The surface energy and density of states near the Fermi level in this table were calculated for 8 films with (100) faces with PBEsol. The calculations were run in the unnamed plane-wave code.

<table>
<tr><th>crystal</th><th>crystal structure</th><th>film</th><th>surface energy (J/m²)</th><th>DOS within 0.2 eV of the Fermi level (states/eV per atom)</th></tr>
<tr><td>Nb5V2(100)</td><td>C2/m</td><td>4.6 Å</td><td>2.50</td><td>1.09</td></tr>
<tr><td>ThFe2Si2(100)</td><td>I4/mmm</td><td>6.0 Å</td><td>2.48</td><td>1.11</td></tr>
<tr><td>AlCoAg(100)</td><td>I4mm</td><td>8.7 Å</td><td>1.94</td><td>0.91</td></tr>
<tr><td>NiPdSi2(100)</td><td>Pmn2_1</td><td>11.9 Å</td><td>1.79</td><td>0.38</td></tr>
<tr><td>HfNiSi2(100)</td><td>Pmn2_1</td><td>7.7 Å</td><td>1.60</td><td>0.38</td></tr>
<tr><td>NiPdGe(100)</td><td>Pmn2_1</td><td>5.9 Å</td><td>1.58</td><td>0.63</td></tr>
<tr><td>Ni4BiAs3(100)</td><td>Imm2</td><td>3.7 Å</td><td>0.70</td><td>0.51</td></tr>
<tr><td>Cd2SeS(100)</td><td>P4/nmm</td><td>10.0 Å</td><td>0.63</td><td>0.09</td></tr>
</table>

Where the surface energy is higher, the density of states near the Fermi level is mostly higher as well. Not every pair follows the pattern. For NiPdSi2(100) and NiPdGe(100), the surface energies are 1.79 J/m² and 1.58 J/m², so NiPdSi2(100) has the higher surface energy, yet the densities of states near the Fermi level are 0.38 states/eV per atom and 0.63 states/eV per atom, and the density of states near the Fermi level of NiPdSi2(100) is the lower one. The surface energy is highest for Nb5V2(100) and lowest for Cd2SeS(100), with values of 2.50 J/m² and 0.63 J/m².